The following 10 crystals of space group I-42m are shown with minimum direct gaps. The calculations used PBE0 and were run in VASP 6.6.1. The structures were not relaxed with the method used here. They were relaxed with PBEsol first. The mean atomic mass comes from the chemical formula, not from the calculations.

| crystal | mean atomic mass (u) | minimum direct gap (eV) |
|---|---|---|
| Cs2GaInSe4 | 95.8 | 3.6 |
| ZnAu2GeS4 | 82.5 | 1.3 |
| Cu2ZnSnSe4 | 78.4 | 1.3 |
| KScHf2O6 | 53.7 | 5.8 |
| CaTi2PbO6 | 43.9 | 4.0 |
| KLaTi2O6 | 37.0 | 4.2 |
| BaCaTi2O6 | 36.9 | 4.2 |
| NaLaTi2O6 | 35.4 | 4.4 |
| SrCaTi2O6 | 31.9 | 4.4 |
| KScTi2O6 | 27.6 | 4.3 |

- A larger minimum direct gap goes with a lower mean atomic mass in most cases here.
- This does not hold for KScHf2O6 and BaCaTi2O6. KScHf2O6 has the larger minimum direct gap of the two, 5.8 eV against 4.2 eV. Its mean atomic mass of 53.7 u is higher than the 36.9 u of BaCaTi2O6.
- Averaged over the 7 crystals that contain oxygen, the minimum direct gap is 4.5 eV. For the others it is 2.1 eV.